### Computed effective electron mass and band gap of crystals that contain potassium

We calculated effective electron mass and band gap for 10 crystals that contain potassium. The method was LDA. The program was SIESTA. The results are listed below. The structures used here come from an earlier relaxation with PBEsol. The mean atomic mass is derived from the formula, not from the calculations.

\begin{tabular}{lrrr}
\hline
crystal & electron mass (mₑ) & band gap (eV) & mean atomic mass (u) \\
\hline
K3Na2Cl5 (Immm) & 0.41 & 4.780 & 34.1 \\
RbKTa2O6 (C2/m) & 2.70 & 3.484 & 58.2 \\
KLiO2 (P6\_3/mmc) & 0.87 & 2.434 & 19.5 \\
CsKSnCl6 (P4\_2/mmc) & 0.47 & 2.222 & 55.9 \\
KLi3H8N4 (I-4) & 0.54 & 2.062 & 7.8 \\
K2TaVO6 (Amm2) & 0.73 & 1.877 & 40.6 \\
K5AgS3 (P-62m) & 0.28 & 1.042 & 44.4 \\
K5AgSe3 (P-62m) & 0.23 & 0.961 & 60.0 \\
K2TaSbO6 (P4/mmm) & 0.21 & 0.338 & 47.7 \\
K2NbSbO6 (Pmm2) & 0.23 & 0.332 & 38.9 \\
\hline
\end{tabular}

Crystals with a larger band gap mostly have a larger effective electron mass as well. K3Na2Cl5 and K2TaVO6 are one exception to this. The band gap of K3Na2Cl5 is larger (4.780 eV against 1.877 eV). Its effective electron mass is smaller (0.41 mₑ against 0.73 mₑ). The 3 crystals that contain tantalum have a mean effective electron mass of 1.21 mₑ. The others have a mean of 0.43 mₑ.